Calculated lattice parameter a, shear modulus and elastic constant C13, crystals of space group P3m1 that contain carbon

Here we collect lattice parameter a, shear modulus and elastic constant C13 of 18 crystals of space group P3m1 that contain carbon, each value calculated with SevenNet-0 using SevenNet 0.13.0.

| crystal | a (Å) | shear modulus (GPa) | C13 (GPa) |
|---|---|---|---|
| Li3LaSeC | 4.05 | 36 | 19.89 |
| In2CO | 3.67 | 36 | 73.45 |
| GeSn6C5 | 3.60 | 45 | 77.52 |
| ZrSi5Ge3C3 | 3.51 | 26 | 108.72 |
| Si3GeSn2C4 | 3.25 | 31 | 57.36 |
| HfSi2C3 | 3.24 | 57 | 118.54 |
| HfSi3C4 | 3.20 | 69 | 130.87 |
| Ti2Si3C5 | 3.16 | 60 | 144.53 |
| Si7PbC8 | 3.16 | 102 | 88.05 |
| Si7SnC8 | 3.16 | 109 | 105.85 |
| TaNbC | 3.15 | 66 | 180.60 |
| NbSi7C8 | 3.12 | 106 | 109.89 |
| SiC | 3.10 | 122 | 94.92 |
| WSiC2 | 3.08 | 32 | 198.50 |
| TiWC | 3.06 | 94 | 146.91 |
| TiNbCN | 2.98 | 116 | 132.91 |
| NbMo2CN2 | 2.95 | 106 | 184.75 |
| VFeC | 2.93 | 57 | 160.77 |

The elastic constant C13 spans from 19.89 GPa for Li3LaSeC to 198.50 GPa for WSiC2. The table shows the lattice parameter a mostly running against the elastic constant C13: higher elastic constant C13, smaller lattice parameter a. Compare HfSi3C4 with SiC: the elastic constant C13 of HfSi3C4 is higher (130.87 GPa against 94.92 GPa), and still its lattice parameter a is larger, at 3.20 Å against 3.10 Å. One more counterexample comes from TaNbC and TiNbCN. For elastic constant C13, we get 180.60 GPa for TaNbC and 132.91 GPa for TiNbCN. For lattice parameter a, we get 3.15 Å for TaNbC and 2.98 Å for TiNbCN. So TaNbC has the higher elastic constant C13 but the larger lattice parameter a. Averaged over the 3 crystals that contain tin, the elastic constant C13 is 80.24 GPa, against 126.22 GPa for the rest.